This table contains calculated values of the density of states near the Fermi level and volume per atom for 10 crystals of space group P-6m2 that contain nitrogen. The calculations were made with PBEsol in Quantum ESPRESSO.

```
crystal,DOS within 0.2 eV of the Fermi level (states/eV per atom),volume per atom (Å³)
VMo3N4,0.5,9.5
TaCrMo2N4,0.5,9.5
WMo2N3,0.5,10.0
W2MoN3,0.5,10.0
HfNb3N4,0.2,10.6
Ta2NbCN2,0.4,10.8
ZrHfNb2N4,0.4,11.0
NbWCN,0.5,12.1
CdSiN2,0.4,12.7
Li6BiN,0.1,15.0
```

- Crystals with a higher density of states near the Fermi level tend to have a smaller volume per atom.
- NbWCN does not follow this tendency. Compared with HfNb3N4, it has the higher density of states near the Fermi level (0.5 states/eV per atom against 0.2 states/eV per atom), but the larger volume per atom (12.1 Å³ against 10.6 Å³).
- The 4 crystals that contain molybdenum have a mean volume per atom of 9.8 Å³, the others one of 12.0 Å³.